Calculations with r2SCAN in VASP 6.6.1 give the maximum atomic spin moments for the 8 crystals that contain caesium in the table below. The crystal structures used here had been relaxed beforehand with PBE+U. The mean atomic mass is fixed by the composition, so it is given here without any calculation. It should be remembered that not all of these crystals are known to be makeable. Calculations of this kind cannot settle that, and some exist only on paper.

| crystal | structure | mean atomic mass (u) | max. spin moment of an atom (μB) |
|---|---|---|---|
| Cs2KVF7 | P4/mbm | 44.44 | 1.0 |
| Cs2NaCrF6 | R-3m | 45.48 | 2.9 |
| CsNb2CoO7 | Pmc2_1 | 44.51 | 2.9 |
| Cs2K2Fe3O6 | C2/m | 46.73 | 3.5 |
| Cs3Fe2O4 | Cmcm | 63.82 | 3.6 |
| CsFeRhF6 | Imma | 45.07 | 3.8 |
| CsScFe2F10 | Pmma | 34.25 | 4.3 |
| CsMnInF6 | Imma | 46.30 | 4.6 |

The maximum atomic spin moment is largest for CsMnInF6, at 4.6 μB, and smallest for Cs2KVF7, at 1.0 μB. We find no clear connection between the maximum atomic spin moment and the mean atomic mass of these crystals. Of the crystals in the table, 4 contain iron. Their mean maximum atomic spin moment is 3.8 μB, while that of the others is 2.8 μB.